## Maximum zone-centre phonon frequency without LO shift and mean nearest-neighbour distance, computed for crystals of space group P3m1 that contain phosphorus

Values of maximum zone-centre phonon frequency without LO shift and mean nearest-neighbour distance for 10 crystals of space group P3m1 that contain phosphorus are given below. They were computed with tblite using GFN1-xTB.

| crystal | max. phonon at Γ, no LO shift (cm⁻¹) | mean nearest-neighbour distance (Å) |
|---|---|---|
| GaIn5P6 | 364 | 2.54 |
| Al3Ga3As5P | 404 | 2.43 |
| AlIn5P6 | 374 | 2.53 |
| Al5GaAs3P3 | 431 | 2.40 |
| In6As5P | 335 | 2.62 |
| Al2GaP3 | 390 | 2.41 |
| AlB3PN3 | 1025 | 1.70 |
| Al6SbP5 | 461 | 2.40 |
| In4AsP3 | 346 | 2.59 |
| In6SbP5 | 352 | 2.60 |

The largest value of mean nearest-neighbour distance belongs to In6As5P (2.62 Å), the smallest to AlB3PN3 (1.70 Å). Crystals with a larger mean nearest-neighbour distance tend to have a lower maximum zone-centre phonon frequency without LO shift. Al3Ga3As5P and Al2GaP3 do not follow this tendency. The mean nearest-neighbour distance of Al3Ga3As5P is larger (2.43 Å vs. 2.41 Å), yet its maximum zone-centre phonon frequency without LO shift is higher than that of Al2GaP3 (404 cm⁻¹ vs. 390 cm⁻¹).